Calculated mean nearest-neighbour distance and band gap of crystals that contain phosphorus

For this exercise we took 8 crystals that contain phosphorus and calculated their mean nearest-neighbour distance and band gap with PBEsol, using VASP 6.6.1. The results are in the table.

```
crystal   structure  mean nearest-neighbour distance (Å)  band gap (eV)
K5NaP2         P3m1                                3.144            0.2
In2AsP       P4/mmm                                2.779            0.0
Nb2As3P          Cm                                2.534            0.0
GaInAsP        Ima2                                2.444            0.3
Al2Ga3P5         Cm                                2.357            1.4
Mn2P          P-62m                                2.293            0.0
MgP4         P2_1/c                                2.268            0.4
CdNi3P        Pm-3m                                2.238            0.0
```

We also compared the band gap with the mean nearest-neighbour distance, but in this table the two showed no clear relation.